## Computed density of states near the Fermi level, mean nearest-neighbour distance and density for crystals that contain barium

Each row is one of 12 crystals that contain barium, with its density of states near the Fermi level, mean nearest-neighbour distance and density as calculated with rev-vdW-DF2 in VASP.

| crystal | structure | DOS within 0.2 eV of the Fermi level (states/eV per atom) | mean nearest-neighbour distance (Å) | density (g/cm³) |
|---|---|---|---|---|
| BaGa2H2 | P-3m1 | 0.053 | 1.89 | 5.367 |
| BaGe2 | CdI2 type | 0.120 | 2.85 | 5.625 |
| Ba2NbSbO6 | Pmm2 | 0.130 | 2.21 | 6.404 |
| Ba2Ge2Se3S3 | C2/m | 0.200 | 2.76 | 5.068 |
| BaFeCO2 | P4/mmm | 0.368 | 2.13 | 6.185 |
| BaSiN2 | P-6m2 | 0.437 | 2.23 | 3.519 |
| Ba2ZnOsO6 | Fm-3m | 0.493 | 2.15 | 7.789 |
| Ba2CdOsO6 | Fm-3m | 0.512 | 2.17 | 7.657 |
| Ba2CaOsO6 | Fm-3m | 0.522 | 2.17 | 6.795 |
| BaRuN2 | R3m | 0.570 | 2.04 | 6.486 |
| Ba2N | R-3m | 0.654 | 2.73 | 4.722 |
| BaGa2 | P6/mmm | 0.661 | 2.90 | 5.369 |

Here the mean nearest-neighbour distance doesn't say much about the density of states near the Fermi level, and the two don't line up in any clear way. Some of these crystals exist only on paper, and calculations of this kind cannot tell whether all of them can be made.